For 9 crystals of four elements, the volume per atom, density and formation energy were calculated with r2SCAN using the unnamed plane-wave code, and the results are given below. These results do not establish that every listed crystal can be synthesized. Some are known only from calculations.

| crystal | structure | volume per atom (Å³) | density (g/cm³) | formation energy (eV/atom) |
|---|---|---|---|---|
| ZrHfTi2O8 | C2/m | 10.29 | 6.6 | -3.36 |
| LuYV2O8 | I-4 | 11.55 | 5.9 | -3.25 |
| Cu2ZnSnSe4 | I-42m | 23.11 | 5.6 | -0.47 |
| HfWCN | P31m | 11.18 | 14.4 | -0.67 |
| In5SbAsP3 | R3m | 28.08 | 5.1 | -0.31 |
| Cs2AlCuCl6 | Fm-3m | 24.82 | 3.8 | -1.75 |
| BaCdSeO | Pm | 24.10 | 5.9 | -1.74 |
| Sr6GeSnO2 | P4/mmm | 26.46 | 4.7 | -1.64 |
| Al2GaTlSb4 | P-4m2 | 31.09 | 5.4 | -0.15 |

The highest density in the table belongs to HfWCN, at 14.4 g/cm³, and the lowest to Cs2AlCuCl6, at 3.8 g/cm³. Crystals with a larger volume per atom mostly have a lower density. Al2GaTlSb4 and Cs2AlCuCl6 go against this tendency. The volume per atom of Al2GaTlSb4 is larger (31.09 Å³ against 24.82 Å³), yet its density is higher: 5.4 g/cm³ against 3.8 g/cm³. Al2GaTlSb4 is denser than Cs2AlCuCl6 even with a larger volume per atom. Density equals mean atomic mass over volume per atom, and the atoms of Al2GaTlSb4 are heavier on average (102 u against 57 u). That mass difference is the cause.